# Films that contain tellurium: band gap, ionisation energy and electron affinity

For 8 films that contain tellurium, we collect here the band gap, ionisation energy and electron affinity as obtained from HSE06@PBE calculations carried out in GPAW 26.7.0. The structures used here had previously been relaxed with PBE.

```
crystal          crystal structure                    film  band gap (eV)  ionisation energy (eV)  electron affinity (eV)
Cd3TeSe2(11-20)               P3m1                   9.0 Å           1.95                   6.054                    4.11
Zn2CdTe3(11-20)               P3m1                   4.5 Å           2.90                   5.924                    3.03
SrTe2(001)                    Pa-3                   7.9 Å           2.37                   5.641                    3.27
HgCdTe2(11-20)                   –  7 Å, Te at the surface           1.61                   5.510                    3.90
Ge3TeSeS(010)                   Cm                   6.0 Å           1.06                   5.325                    4.26
Te5Se(100)                      C2                  17.5 Å           0.71                   5.276                    4.57
Ge2SnTe2S(010)                  Cm                   6.3 Å           0.94                   4.970                    4.03
SnPbTeSe(11-20)                R3m                   6.7 Å           0.83                   4.718                    3.88
```

Crystals with a larger band gap tend to have a higher ionisation energy as well. An example of an exception is provided by Zn2CdTe3(11-20) and Cd3TeSe2(11-20). The band gap is larger for Zn2CdTe3(11-20) (2.90 eV) than for Cd3TeSe2(11-20) (1.95 eV), but the ionisation energy is lower for Zn2CdTe3(11-20), at 5.924 eV against 6.054 eV. The mean band gap is 2.15 eV among the 3 crystals that contain cadmium and 1.18 eV among the remaining ones.